### Computed elastic constant C33 and formation energy for crystals of space group P3m1

Below are 11 crystals of space group P3m1. Their elastic constant C33 and formation energy were calculated with MACE-MPA-0. The program was MACE.

| crystal | C33 (GPa) | formation energy (eV/atom) |
|---|---|---|
| AlSbAsN | 109 | -0.05 |
| Pd5Ru2Si2Ge2 | 180 | -0.34 |
| In3SbAsP | 85 | -0.17 |
| PdIrRuSi6 | 199 | -0.34 |
| In2AgAuPd2 | 161 | -0.32 |
| ZrWN | 326 | -0.67 |
| Mg4SiSnO8 | 272 | -2.55 |
| Be2Cd4Se3S3 | 121 | -0.59 |
| ZnPbSeS | 34 | -0.50 |
| TiNb4VN6 | 350 | -1.09 |
| ZrNb2VN4 | 523 | -1.19 |

The formation energy ranges from -2.55 eV/atom for Mg4SiSnO8 to -0.05 eV/atom for AlSbAsN. Compare the formation energy with the elastic constant C33. Where the formation energy is higher, the elastic constant C33 tends to be lower. An exception is In2AgAuPd2. Its formation energy of -0.32 eV/atom is higher than the -0.50 eV/atom of ZnPbSeS. Its elastic constant C33 of 161 GPa is higher than the 34 GPa of ZnPbSeS.